We calculated band gaps for 18 crystals that contain cadmium. The method was SCAN, and the program was VASP. The crystal structures were relaxed beforehand with PBE. The mean atomic mass column is derived from the formula alone.

```
crystal             mean atomic mass (u)  band gap (eV)
CdRh2GePb2 (Fmm2)                  134.2           0.00
CdPbSe2 (P4/mmm)                   119.4           0.00
InCdAgSb2 (Cmc2_1)                 115.7           0.00
Cd2PbP2 (P-4m2)                     98.8           0.00
CdSe (rock salt)                    95.7           0.00
BeCd2HgSe4 (Pm)                     93.8           0.74
Cd2SeS (P3m1)                       84.0           1.03
ZnCdSeS (Cm)                        72.2           1.40
CdSnO2 (P4/mmm)                     65.8           0.00
ZnCdO2 (P3m1)                       52.4           0.33
CdCoO2 (Pmmm)                       50.8           0.49
MgCd2GeO4 (Amm2)                    48.2           0.51
ScInCdO4 (R3m)                      48.0           1.52
Ga2CdO4 (spinel)                    45.1           2.00
Cd4B3SbO10 (Cm)                     42.4           2.03
Cd2SeSO8 (Pm)                       38.7           2.68
Sc2CdO4 (spinel)                    38.0           3.21
Mg2ZnCdO4 (P3m1)                    36.3           1.10
```

The mean band gap is 0.00 eV among the 3 crystals that contain lead. It is 1.14 eV among the others. On the whole, the band gap drops as the mean atomic mass rises. One exception involves ZnCdSeS and MgCd2GeO4. Of the two, ZnCdSeS has the higher mean atomic mass, 72.2 u to 48.2 u. Its band gap, at 1.40 eV, is larger than the 0.51 eV of MgCd2GeO4.